The table lists 12 crystals of space group I4/mmm that contain chlorine with their mean nearest-neighbour distance, density, effective electron mass and minimum direct gap. All values were calculated with PBE in VASP.

| crystal | mean nearest-neighbour distance (Å) | density (g/cm³) | electron mass (mₑ) | minimum direct gap (eV) |
|---|---|---|---|---|
| SrPb2Cl6 | 2.79 | 3.817 | 1.019 | 2.03 |
| ScAg3Cl4F2 | 2.34 | 3.143 | 0.579 | 2.76 |
| K2NaCl3 | 2.98 | 1.940 | 0.451 | 4.84 |
| K3Cd2Cl7 | 2.78 | 2.708 | 0.438 | 2.83 |
| ZnPb2Cl6 | 2.68 | 5.126 | 0.428 | 2.78 |
| CsRb3Br2Cl2 | 3.45 | 3.038 | 0.411 | 4.44 |
| K5Br4Cl | 3.28 | 2.487 | 0.402 | 4.36 |
| Na4BrCl3 | 2.85 | 2.397 | 0.380 | 4.71 |
| Li5Br4Cl | 2.64 | 3.205 | 0.373 | 5.09 |
| CdPb2Cl6 | 2.75 | 4.828 | 0.356 | 2.44 |
| Na5Br4Cl | 2.93 | 2.928 | 0.338 | 4.16 |
| Cd4CCl4 | 2.61 | 5.566 | 0.116 | 0.83 |

Compare the density with the minimum direct gap. In most cases the crystal whose density is higher has the smaller minimum direct gap. Li5Br4Cl is an exception. Its density is higher than that of K3Cd2Cl7 (3.205 g/cm³ against 2.708 g/cm³). Yet its minimum direct gap is larger: 5.09 eV against 2.83 eV.

ZnPb2Cl6 and SrPb2Cl6 also break the pattern. ZnPb2Cl6 has the higher density, at 5.126 g/cm³ against 3.817 g/cm³. Yet its minimum direct gap is larger: 2.78 eV against 2.03 eV. ScAg3Cl4F2 has a density of 3.143 g/cm³, and Li5Br4Cl one of 3.205 g/cm³. That is nearly the same. Yet the minimum direct gap is 2.76 eV for ScAg3Cl4F2 and 5.09 eV for Li5Br4Cl.